# Table of in-plane Young's modulus and mean nearest-neighbour distance for single layers

Below are 9 single layers with their in-plane Young's modulus and mean nearest-neighbour distance. The values come from r2SCAN+SOC calculations run in the unnamed plane-wave code.

```
crystal	in-plane Young's modulus (N/m)	mean nearest-neighbour distance (Å)
TaS2	96.28	2.47
MoO2	219.50	2.03
GaTe	62.70	2.55
NbSeS	90.71	2.52
GaS	89.32	2.34
WO2	251.00	2.03
WSeS	135.60	2.45
GaSe	77.29	2.45
GaInTe2	51.75	2.69
```

There is a broad trend in the table. A larger mean nearest-neighbour distance tends to go with a lower in-plane Young's modulus, though not in every case. TaS2 and GaS go against this. Although TaS2 has the larger mean nearest-neighbour distance of the two (2.47 Å and 2.34 Å), its in-plane Young's modulus of 96.28 N/m is higher than the 89.32 N/m of GaS.